**Shear modulus and bulk modulus of crystals of space group P2/m that contain oxygen, calculated values**

Here are the calculated shear modulus and bulk modulus for 8 crystals of space group P2/m that contain oxygen, obtained with SevenNet-l3i5 in SevenNet.

```
crystal     shear modulus (GPa)  bulk modulus (GPa)
HfSiGe2O8                 127.7               226.0
LuYO3                      40.0               145.4
AlCuSb4O12                 51.1               132.9
HfTi2SiO8                 106.3               223.9
HfGeSn2O8                  92.2               188.9
Hf2TiNbO8                  81.5               212.7
InCu7O4                     9.3                64.1
TiNb2RuO8                  64.2               215.6
```

Crystals with a higher bulk modulus mostly have a higher shear modulus as well, though not without exceptions. An exception is TiNb2RuO8: its bulk modulus is higher than that of HfGeSn2O8 (215.6 GPa against 188.9 GPa), yet its shear modulus is lower (64.2 GPa against 92.2 GPa).